# Volume per atom and band gap of crystals that contain lithium

The table lists volume per atom and band gap for 9 crystals that contain lithium. All values were calculated with PBEsol in VASP.

| crystal | structure | volume per atom (Å³) | band gap (eV) |
|---|---|---|---|
| Li2NbVO6 | Amm2 | 13.01 | 2.2 |
| LiAgB2S4 | I-4 | 15.11 | 1.9 |
| LiZrAlPd | F-43m | 15.62 | 0.9 |
| Li9Al4 | P-1 | 16.31 | 0.0 |
| LiIn7 | P-6m2 | 24.42 | 0.0 |
| LiAuSb | P4_222 | 21.97 | 0.0 |
| Li2SnPb | Heusler | 20.87 | 0.0 |
| Li3GdAg4 | Im-3m | 18.52 | 0.0 |
| LiAg2Cl6 | P321 | 21.25 | 0.0 |

LiIn7 has the largest volume per atom in the table, 24.42 Å³. Li2NbVO6 has the smallest, 13.01 Å³. The table shows a tendency: a larger volume per atom goes mostly with a smaller band gap.

Usually, PBEsol gives band gaps smaller than those measured.